## Films that contain aluminium: minimum direct gap and electron affinity

The table holds minimum direct gap and electron affinity for 11 films that contain aluminium. The values come from LDA calculations run in SIESTA 5.4.2. Before these calculations, each structure was relaxed with PBE.

```
crystal            crystal structure   film  minimum direct gap (eV)  electron affinity (eV)
Al5As2P3(11-20)                  R3m  5.9 Å                      0.3                     5.2
Al2Ga3As5(100)                  Imm2  6.1 Å                      0.6                     4.9
AlIn2Sb3(100)                  I-4m2  9.2 Å                      0.8                     4.0
AlInS3(11-20)                    R3c  6.4 Å                      1.1                     5.1
AlGaSbP(11-20)                   R3m  8.3 Å                      1.1                     4.1
Al2InSb2As(11-20)               P3m1  8.7 Å                      1.2                     4.0
AlGa2Sb3(100)                   Imm2  4.4 Å                      1.4                     3.9
Al4GaSb5(11-20)                  R3m  4.4 Å                      1.5                     3.7
AlGaO3(10-11)                    R-3  8.1 Å                      2.5                     5.0
Al2PN(11-20)                    P3m1  3.5 Å                      2.6                     3.2
Al2O3(0001)                     R-3c  8.7 Å                      4.8                     2.1
```

Electron affinity and minimum direct gap tend to move in opposite directions in this table. The tendency fails for AlGaO3(10-11) and AlIn2Sb3(100). Although AlGaO3(10-11) has the larger electron affinity (5.0 eV against 4.0 eV), its minimum direct gap is larger (2.5 eV against 0.8 eV). The largest minimum direct gap in the table belongs to Al2O3(0001) (4.8 eV), the smallest to Al5As2P3(11-20) (0.3 eV).